**Values of lattice parameter a and density for crystals of space group I4/m**

In the following table, 9 crystals of space group I4/m are compared by their lattice parameter a and density, as calculated with PET-MAD-S 1.6+D3(BJ) in UPET. No calculation is involved in the mean atomic mass, which is obtained from the formula of each crystal.

| crystal | mean atomic mass (u) | a (Å) | density (g/cm³) |
|---|---|---|---|
| HfTiPb2O6 | 73.68 | 5.6482 | 9.5 |
| CsNa2ScF6 | 33.78 | 6.2778 | 3.1 |
| Sr2HfTiO6 | 49.76 | 5.6052 | 6.5 |
| CsRb2ScF6 | 46.28 | 6.4355 | 3.8 |
| YSc4N5 | 33.88 | 7.1984 | 4.8 |
| Sr2ZrTiO6 | 41.03 | 5.6158 | 5.3 |
| CsScTl2F6 | 70.06 | 6.4190 | 5.9 |
| Ca2ScVO6 | 27.20 | 5.3781 | 4.0 |
| Sr2TiSnO6 | 43.78 | 5.5857 | 5.8 |

The largest lattice parameter a belongs to YSc4N5 (7.1984 Å), the smallest to Ca2ScVO6 (5.3781 Å). No clear relation between the density and the lattice parameter a is apparent in this table. Averaged over the 5 crystals that contain oxygen, the lattice parameter a is 5.5666 Å. The remaining crystals give a mean of 6.5827 Å.